For 14 crystals that contain gallium I have put together the transverse speed of sound and Young's modulus below. None of these numbers are measured. They come from PBE calculations run in VASP 6.6.1. Only the mean atomic mass is not a calculated value here. It is taken from the formula of each crystal.

```
crystal	transverse speed of sound (km/s)	Young's modulus (GPa)	mean atomic mass (u)
VGaO4 (Cmmm)	4.26	232	30.8
Al3Ga3AsP5 (Pmm2)	3.76	119	43.3
Sc2GaInO6 (R3)	3.68	185	37.0
Al3Ga2InP6 (P31m)	3.65	111	43.4
Ga4P3N (P-43m)	3.59	140	48.2
Al4Ga2SbAs4P (C222)	3.11	97	58.3
AlGaIn2AsP3 (Cm)	2.95	93	61.8
GaAs (wurtzite)	2.81	98	72.3
AlGaIn2As2P2 (Pmm2)	2.79	88	67.3
Al3Ga3Sb3As2P (P31m)	2.78	86	69.7
GaIn5P6 (P31m)	2.72	85	69.1
Ga4Sb3P (P-43m)	2.50	79	84.4
GaAlSb2 (P-4m2)	2.49	72	85.1
GaIn3Bi4 (P-43m)	1.46	37	156.3
```

The Young's modulus is highest for VGaO4 (232 GPa) and lowest for GaIn3Bi4 (37 GPa). There is a tendency for a higher transverse speed of sound to go with a higher Young's modulus. It is a tendency, not a strict rule. An example that does not fit is Al3Ga3AsP5, whose transverse speed of sound of 3.76 km/s is higher than the 3.68 km/s of Sc2GaInO6, while its Young's modulus, at 119 GPa, is lower than the 185 GPa of Sc2GaInO6.